**Summary of bulk modulus, mean nearest-neighbour distance, formation energy and Young's modulus for crystals that contain tin**

The table lists the bulk modulus, mean nearest-neighbour distance, formation energy and Young's modulus of 16 crystals that contain tin, calculated with PBEsol in CP2K 2026.2.

```
crystal	structure	bulk modulus (GPa)	mean nearest-neighbour distance (Å)	formation energy (eV/atom)	Young's modulus (GPa)
SnPb3TeSe3	Cm	42.5	3.0162	-0.46	60.68
SnPb4Te5	I4/mmm	42.7	3.2301	-0.37	67.20
GeSnTeS	R3m	42.8	2.8352	-0.30	67.31
Ge4SnTe2S3	R3m	45.8	2.7425	-0.27	59.75
Ge7Sn8C	F-43m	49.4	2.5586	0.25	68.67
Ca6SiSnN2	Fm-3m	58.4	2.6119	-0.79	97.60
Si4GeSn3	Pm	59.5	2.4741	0.15	92.57
SrPtSn3	I4mm	64.9	2.8375	-0.58	45.64
AuSn	R-3m	68.3	2.8651	-0.09	41.35
Sn3N4	I-43d	80.0	2.0905	0.34	106.89
SnSb2O6	P-31m	91.8	2.1096	-1.19	106.29
WSnO5	Cc	96.9	1.8766	-1.83	136.52
LiPd2Sn	Heusler	116.0	2.7416	-0.57	51.80
Ba2TaSnO6	P4/mmm	120.7	2.2138	-2.64	196.72
ZnSnN2	P3m1	128.7	2.0589	0.10	155.19
Al3Ni4Sn	Im-3m	160.6	2.5584	-0.40	172.67
```

Ba2TaSnO6 had the highest Young's modulus, 196.72 GPa, and AuSn the lowest, 41.35 GPa. Where the Young's modulus was higher, the mean nearest-neighbour distance was usually smaller. SnPb4Te5 and SrPtSn3 went against this. SnPb4Te5 had the higher Young's modulus, 67.20 GPa against 45.64 GPa, but its mean nearest-neighbour distance, 3.2301 Å, was larger than the 2.8375 Å of SrPtSn3. A further exception appeared when Ba2TaSnO6 was compared with WSnO5. Despite the higher Young's modulus of Ba2TaSnO6 (196.72 GPa, against 136.52 GPa for WSnO5), the mean nearest-neighbour distance of Ba2TaSnO6 came out larger: 2.2138 Å for Ba2TaSnO6 and 1.8766 Å for WSnO5. For the crystals that contain oxygen, 3 in all, the mean Young's modulus came to 146.51 GPa. The others averaged 83.64 GPa. Some of these crystals exist only on paper, and the calculations did not show whether all of them can be made.